The table lists 6 crystals of space group R3 together with their band gap and Debye temperature, as calculated with PBE in the unnamed plane-wave code. The mean atomic mass is not a calculated result. It follows directly from the formula. Band gaps calculated with PBE are usually smaller than measured ones.

| crystal | band gap (eV) | elastic Debye temperature (K) | mean atomic mass (u) |
|---|---|---|---|
| ScAl3O6 | 5.135 | 846.61 | 22 |
| Mg2SiGeO6 | 4.417 | 766.49 | 25 |
| Mg2ZrSiO6 | 4.664 | 688.24 | 26 |
| ScGa3O6 | 3.083 | 572.17 | 35 |
| ScIn3O6 | 2.018 | 451.81 | 49 |
| AlGaBi2O6 | 3.014 | 347.47 | 61 |

Ranking by mean atomic mass gives the same list as ranking by Debye temperature, only turned upside down, with no exceptions. The Debye temperature is highest for ScAl3O6 and lowest for AlGaBi2O6, with values of 846.61 K and 347.47 K.